The distance to the site's neighbours and substitution energy of point defects in crystals that contain gallium

The table below lists the distance to the site's neighbours and substitution energy of 7 point defects in crystals that contain gallium, all calculated with PBEsol in GPAW 26.7.0.

| crystal | crystal structure | defect | mean distance to neighbours (Å) | substitution energy (eV) |
|---|---|---|---|---|
| GaGeSbTe4 | – | In-doped, sheet, cell of 28 atoms | 2.8527 | -0.519 |
| LiGaSe2 | Pna2_1 | Br-doped, cell of 32 atoms | 2.6481 | 0.762 |
| Li2GaAu | F-43m | Si-doped, cell of 32 atoms | 2.6160 | 0.090 |
| Ga4InAs5 | R3m | Hg-doped, cell of 40 atoms | 2.5914 | 1.293 |
| Al5GaSb2As4 | Cm | Si-doped, cell of 24 atoms | 2.4551 | 1.595 |
| GaInAs2 | P-4m2 | Zn-doped, cell of 32 atoms | 2.4386 | 0.360 |
| ZnAlGaS4 | I-4 | B-doped, cell of 35 atoms | 1.9587 | 3.177 |

Looking down the column, B-doped ZnAlGaS4 has the highest substitution energy in the table (3.177 eV), while In-doped GaGeSbTe4 has the lowest (-0.519 eV). Next, compare substitution energy and distance to the site's neighbours. In this table, a higher substitution energy usually goes along with a smaller distance to the site's neighbours. Not every pair follows it. Compare Hg-doped Ga4InAs5 and Zn-doped GaInAs2: the substitution energy of Hg-doped Ga4InAs5 is 1.293 eV, that of Zn-doped GaInAs2 is 0.360 eV, but for the distance to the site's neighbours we find 2.5914 Å for Hg-doped Ga4InAs5 and 2.4386 Å for Zn-doped GaInAs2, so the distance to the site's neighbours of Hg-doped Ga4InAs5 is larger. The defects are neutral, and their energies are for atoms exchanged with the pure elements.